Listed below are 18 point defects in crystals that contain scandium with their gap between filled and empty levels, defect formation energy and outward shift of the neighbours. All values were calculated with PBE, using VASP 6.6.1.

| crystal | crystal structure | defect | gap between filled and empty levels (eV) | defect formation energy (eV) | mean outward shift of neighbours (Å) |
|---|---|---|---|---|---|
| ScAl2N3 | P-3m1 | Al-on-Sc antisite, cell of 36 atoms | 2.181 | 0.545 | -0.063 |
| ScGa3O6 | P-3m1 | O vacancy (next to 4 Ga), cell of 29 atoms | 1.412 | 4.320 | 0.035 |
| Sc2AlN3 | Immm | Al-on-Sc antisite, cell of 30 atoms | 0.700 | 1.627 | -0.075 |
| ScInCu2O4 | P2/m | In-on-Cu antisite (site 2 of 2), cell of 32 atoms | 0.662 | 0.515 | 0.111 |
| YSc2GaN4 | R3m | Sc-on-Y antisite, cell of 32 atoms | 0.585 | -0.607 | -0.073 |
| ScAlN2 | P-4m2 | Al vacancy, cell of 31 atoms | 0.170 | 8.424 | 0.454 |
| ScNbO4 | Cmc2_1 | O vacancy (next to 1 Nb), cell of 23 atoms | 0.038 | 5.103 | 0.187 |
| Sc3Al4GaN8 | R-3m | N vacancy (next to 3 Al, 1 Ga and 2 Sc), cell of 31 atoms | 0.000 | 3.373 | 0.039 |
| Sc4InN5 | Immm | N vacancy (site 2 of 3), cell of 29 atoms | 0.000 | 2.200 | 0.057 |
| Sc4AlN5 | C2/m | N vacancy (next to 6 Sc), cell of 29 atoms | 0.000 | 3.532 | 0.074 |
| Y2ScAlN4 | R-3m | N vacancy (next to 3 Sc and 3 Y), cell of 31 atoms | 0.000 | 3.562 | 0.063 |
| Sc3InN4 | Fmmm | N vacancy (site 1 of 3), cell of 31 atoms | 0.000 | 2.060 | 0.048 |
| NaScO2 | R-3m | Sc vacancy, cell of 27 atoms | 0.000 | 12.576 | 0.222 |
| ScAlGaN3 | Imm2 | N vacancy (site 2 of 3), cell of 29 atoms | 0.000 | 3.170 | 0.014 |
| ScInN2 | R-3m | N vacancy (next to 6 Sc), cell of 31 atoms | 0.000 | 3.923 | 0.072 |
| YSc5N6 | C2/m | Sc vacancy (site 1 of 3), cell of 23 atoms | 0.000 | 9.003 | 0.173 |
| YSc2InN4 | Pmm2 | N vacancy (site 2 of 4), cell of 31 atoms | 0.000 | 2.016 | -0.004 |
| Sc2GaN3 | Immm | N vacancy (site 2 of 2), cell of 29 atoms | 0.000 | 2.745 | 0.055 |

The smallest outward shift of the neighbours is that of the Al-on-Sc antisite in Sc2AlN3, -0.075 Å. The largest is that of the Al vacancy in ScAlN2, 0.454 Å. As a rule, though with exceptions, a crystal with a higher defect formation energy here also has a larger outward shift of the neighbours. The O vacancy in ScGa3O6 and the In-on-Cu antisite in ScInCu2O4 are an exception. The defect formation energy of the O vacancy in ScGa3O6, 4.320 eV, exceeds that of the In-on-Cu antisite in ScInCu2O4, 0.515 eV, yet the outward shift of the neighbours of the O vacancy in ScGa3O6 is smaller: 0.035 Å against 0.111 Å.

The energies refer to neutral defects and to exchange of atoms with the pure elements.